Below are densities of states near the Fermi level of 10 crystals of three elements. None of the values is measured. They were computed in VASP with LAK. The structures were relaxed beforehand with PBEsol. The mean atomic mass is not a calculated result. It follows from the formula.

<table>
<tr><th>crystal</th><th>structure</th><th>mean atomic mass (u)</th><th>DOS within 0.2 eV of the Fermi level (states/eV per atom)</th></tr>
<tr><td>TaNb2N3</td><td>P-6m2</td><td>68.13</td><td>0.0</td></tr>
<tr><td>ZnCd3Te4</td><td>Cmmm</td><td>114.13</td><td>0.1</td></tr>
<tr><td>Ni3PtSi4</td><td>Pm</td><td>60.44</td><td>0.2</td></tr>
<tr><td>Ag2AuSb3</td><td>Fmm2</td><td>129.66</td><td>0.4</td></tr>
<tr><td>Hf2Ta3N5</td><td>R-3m</td><td>96.99</td><td>0.4</td></tr>
<tr><td>InNiPd2</td><td>F-43m</td><td>96.59</td><td>0.5</td></tr>
<tr><td>ZnPbBi2</td><td>P4/mmm</td><td>172.63</td><td>0.5</td></tr>
<tr><td>TaNbCo6</td><td>P4/mmm</td><td>78.43</td><td>0.6</td></tr>
<tr><td>Nb6ZnNi</td><td>Pm-3</td><td>85.19</td><td>1.3</td></tr>
<tr><td>TiTaNb2</td><td>Pmmm</td><td>103.66</td><td>1.5</td></tr>
</table>

For density of states near the Fermi level, TiTaNb2 leads with 1.5 states/eV per atom. TaNb2N3 comes last with 0.0 states/eV per atom. In this set, the density of states near the Fermi level does not follow the mean atomic mass in any clear way. Of the crystals listed, 4 contain niobium. On average, their density of states near the Fermi level is 0.8 states/eV per atom. For the others it is 0.4 states/eV per atom.